## Crystals of space group R-3m that contain carbon and their mean nearest-neighbour distance and band gap

This table gives mean nearest-neighbour distance and band gap for 6 crystals of space group R-3m that contain carbon. The values are not measured. They were calculated with GFN1-xTB, using tblite. Unlike the other columns, the mean atomic mass is fixed by the formula and needs no calculation.

| crystal | mean nearest-neighbour distance (Å) | mean atomic mass (u) | band gap (eV) |
|---|---|---|---|
| Ge3SnC4 | 1.7933 | 48 | 0.567 |
| GeC | 1.7960 | 42 | 1.329 |
| Ge2C3 | 1.7645 | 36 | 0.000 |
| Si5CN8 | 1.8181 | 19 | 0.622 |
| Si2C3 | 1.7661 | 18 | 0.000 |
| C | 1.4189 | 12 | 0.000 |

In general, the mean nearest-neighbour distance is larger where the band gap is larger, although there are exceptions. Compare GeC and Si5CN8. GeC has the larger band gap, 1.329 eV against 0.622 eV. Its mean nearest-neighbour distance, however, is smaller: 1.7960 Å against 1.8181 Å.